# Calculated density, band gap, lattice parameter a and lattice parameter b for crystals of space group Pnma that contain chlorine

For 7 crystals of space group Pnma that contain chlorine, density, band gap, lattice parameter a and lattice parameter b were calculated with PBEsol in GPAW and are given in the table.

```
crystal   density (g/cm³)  band gap (eV)   a (Å)   b (Å)
KFeCl3              2.998            0.0  8.5841  3.6612
CdBiS2Cl            6.043            1.9  9.3624  3.9522
SnCl2               4.153            2.9  7.6470  4.3111
CsPbCl3             4.587            3.1  9.1847  4.3994
PbCl2               6.052            3.7  7.5313  4.4765
SrCl2               3.524            5.3  7.4605  4.4865
BaCl2               4.061            4.9  7.7726  4.6817
```

Of the crystals listed, CdBiS2Cl had the largest lattice parameter a, 9.3624 Å, and SrCl2 the smallest lattice parameter a, 7.4605 Å. Where the band gap was larger, the lattice parameter a was mostly smaller. The comparison of CdBiS2Cl with KFeCl3 ran the other way. With 1.9 eV against 0.0 eV, CdBiS2Cl had the larger band gap, yet its lattice parameter a of 9.3624 Å was larger than the 8.5841 Å of KFeCl3.

With PBEsol, calculated band gaps usually come out smaller than the measured values.